# Computed volume per atom and lattice thermal conductivity at 300 K for crystals of space group P-43m

For 10 crystals of space group P-43m, the table gives the volume per atom and lattice thermal conductivity at 300 K. The calculations used PET-MAD-S 1.6 as implemented in UPET.

```
crystal   volume per atom (Å³)  lattice thermal conductivity at 300 K (W/(m K))
Ga4BiAs3                24.960                                            14.86
Ga4SbAs3                24.298                                            25.80
GaB3P4                  13.598                                           106.25
Ga4SbP3                 22.234                                            34.76
AlGa3Sb4                29.086                                            40.31
B4AsN3                   7.782                                            39.36
AlB3N4                   6.969                                           150.09
B4Sb3P                  16.200                                           150.07
Ga3AlAs4                22.835                                            32.06
AlGa3P4                 20.313                                            51.48
```

Crystals with a larger volume per atom mostly have a lower lattice thermal conductivity at 300 K. Compare AlGa3Sb4 and Ga3AlAs4. The volume per atom is 29.086 Å³ for AlGa3Sb4 and 22.835 Å³ for Ga3AlAs4. The lattice thermal conductivity at 300 K of AlGa3Sb4, 40.31 W/(m K), is nevertheless higher than that of Ga3AlAs4, 32.06 W/(m K).

The mean volume per atom is 11.137 Å³ over the 4 crystals that contain boron and 23.954 Å³ over the remaining ones. Of all entries, AlGa3Sb4 has the largest volume per atom (29.086 Å³). AlB3N4 has the smallest (6.969 Å³).